Crystals of two elements: calculated volume per atom and density

The table gives the volume per atom and density calculated for 14 crystals of two elements. The calculations were performed with VASP at the LDA level.

\begin{tabular}{lrrr}
\hline
crystal & structure & volume per atom (Å³) & density (g/cm³) \\
\hline
Al3Cu4 & I4/mmm & 12.43 & 6.395 \\
Pt3Sn & Cu3Au type & 15.86 & 18.425 \\
Zr3N4 & Fd-3m & 13.19 & 5.931 \\
Nb3Br8 & R-3m & 24.20 & 5.726 \\
Si7Sn & P2\_1/m & 21.18 & 3.089 \\
SiO2 & Cc & 14.87 & 2.236 \\
TaGe & zinc blende & 23.59 & 8.924 \\
Pd2Si & P6\_3/mmc & 13.61 & 9.800 \\
SiC & R3m & 10.22 & 3.259 \\
Mg3Sb2 & P-3m1 & 25.14 & 4.180 \\
PtW2 & fluorite & 17.83 & 17.472 \\
Nb3Cu4 & I4/mmm & 13.99 & 9.036 \\
La2Se3 & P-3m1 & 28.06 & 6.091 \\
RhRu5 & P-6m2 & 13.15 & 12.800 \\
\hline
\end{tabular}

Within this set, the volume per atom and the density appear to be unrelated. Here the density is calculated by dividing the mean atomic mass in u by the volume per atom in Å³ and multiplying the result by 1.6605, which gives the value in g/cm³. Among the crystals considered, La2Se3 has the largest volume per atom, at 28.06 Å³, while the smallest volume per atom, 10.22 Å³, is obtained for SiC. With LDA, the calculated volumes typically fall short of the measured ones by a small amount, which leads to slightly overestimated densities.